Here are calculated values for 7 crystals of three elements, covering elastic constant C44 and Poisson's ratio, obtained with PBEsol using the unnamed plane-wave code. The mean atomic mass given in the table is derived from the formula alone.

| crystal | mean atomic mass (u) | C44 (GPa) | Poisson's ratio |
|---|---|---|---|
| SnSiO4 (F-43m) | 35.1 | 35 | 0.405 |
| TiAl2Ag (P-6m2) | 52.4 | 70 | 0.264 |
| Nb2W2C3 (I4/mmm) | 84.2 | 136 | 0.260 |
| Al5PtW2 (P4/mmm) | 87.2 | 82 | 0.317 |
| MgCdSe2 (P3m1) | 73.7 | 13 | 0.366 |
| WMo2C3 (P-6m2) | 68.6 | 290 | 0.218 |
| TiNb2Mo3 (P4/mmm) | 86.9 | 33 | 0.388 |

WMo2C3 has the highest elastic constant C44 in the table at 290 GPa, while MgCdSe2 has the lowest at 13 GPa. As a rough rule in this table, the Poisson's ratio is lower for crystals whose elastic constant C44 is higher, although not every pair follows it. This does not hold for SnSiO4 and MgCdSe2: the elastic constant C44 of SnSiO4 is higher (35 GPa compared with 13 GPa), but its Poisson's ratio is higher, 0.405 against 0.366. Splitting the table, the 3 crystals that contain tungsten come to a mean elastic constant C44 of 169 GPa, and the others to 38 GPa.